Below you'll find formation energy and density of states near the Fermi level for 13 crystals of space group I4/mmm. These are calculated values (PBEsol, run in Quantum ESPRESSO 7.5). The mean atomic mass isn't a calculated result. It follows directly from the formula.

```
crystal   mean atomic mass (u)  formation energy (eV/atom)  DOS within 0.2 eV of the Fermi level (states/eV per atom)
ZnAl2O4                  26.19                       -1.47                                                       0.09
Zr2Ta3C5                 78.54                       -0.79                                                       0.30
Mn8Cr                    54.61                        0.07                                                       1.77
Ti3Nb                    59.13                        0.08                                                       1.60
Nb4Ag                    95.90                        0.16                                                       1.10
CaN2                     22.70                       -0.66                                                       0.43
Ni3Ru4                   82.91                        0.12                                                       1.28
Al5Cd2                   51.39                        0.08                                                       0.37
Al3Cu2                   41.61                       -0.13                                                       0.34
Hf2TiC3                  73.48                       -0.93                                                       0.14
SrAg2Si2                 71.91                       -0.36                                                       0.29
SrNi2Ge2                 70.05                       -0.55                                                       0.63
Zr2TaN3                  67.57                       -1.67                                                       0.35
```

Broadly, the crystals with a higher formation energy are the ones with a higher density of states near the Fermi level, though there are exceptions. Nb4Ag and Mn8Cr go against it. The formation energy of Nb4Ag is higher than that of Mn8Cr (0.16 eV/atom and 0.07 eV/atom), but the density of states near the Fermi level of Nb4Ag is lower: 1.10 states/eV per atom compared with 1.77 states/eV per atom.